For 6 crystals that contain iodine, the minimum direct gaps were calculated with SCAN, using VASP. The results are collected in the table that follows. The geometries were not optimised in these calculations but taken from an earlier relaxation with LDA. The mean atomic mass is included for reference. It depends only on the formula and not on any calculation.

<table>
<tr><th>crystal</th><th>structure</th><th>mean atomic mass (u)</th><th>minimum direct gap (eV)</th></tr>
<tr><td>RbPbI2Br</td><td>Pmmm</td><td>125</td><td>2.38</td></tr>
<tr><td>CsPb2I5</td><td>I4/mcm</td><td>148</td><td>2.21</td></tr>
<tr><td>LaAgI4</td><td>Pmc2_1</td><td>126</td><td>2.40</td></tr>
<tr><td>NaLaI4</td><td>Pmc2_1</td><td>112</td><td>2.76</td></tr>
<tr><td>Cs2ICl</td><td>R-3m</td><td>107</td><td>4.71</td></tr>
<tr><td>K2ICl</td><td>R-3m</td><td>60</td><td>4.62</td></tr>
</table>

- Broadly speaking, minimum direct gap and mean atomic mass move in opposite directions in this table.
- The trend fails for LaAgI4 against RbPbI2Br: LaAgI4 leads in minimum direct gap (2.40 eV against 2.38 eV), but its mean atomic mass is higher (126 u against 125 u).
- Among these crystals, Cs2ICl has the largest minimum direct gap, at 4.71 eV, and CsPb2I5 the smallest, at 2.21 eV.
- Similar minimum direct gaps of 4.71 eV and 4.62 eV conceal a clear difference in mean atomic mass between Cs2ICl and K2ICl: 107 u compared with 60 u.